Films with (10-10) faces: computed band gap and ionisation energy

In the following table, 6 films with (10-10) faces are compared by their band gap and ionisation energy, each value calculated with WC in GPAW. Relaxed structures were taken from a prior step with r2SCAN.

```
crystal        crystal structure              film  band gap (eV)  ionisation energy (eV)
ZnO(10-10)              wurtzite            11.4 Å           0.86                     5.8
CdSe(10-10)             wurtzite            15.2 Å           0.97                     5.7
MoBiF6(10-10)                R-3             4.9 Å           1.04                     4.9
GaSb(10-10)             wurtzite             3.7 Å           1.21                     5.0
SiC(10-10)              wurtzite  16.0 Å, H-capped           2.40                     4.9
MgS(10-10)              wurtzite            13.9 Å           3.07                     6.4
```

Comparing ionisation energy with band gap across the table reveals no clear pattern.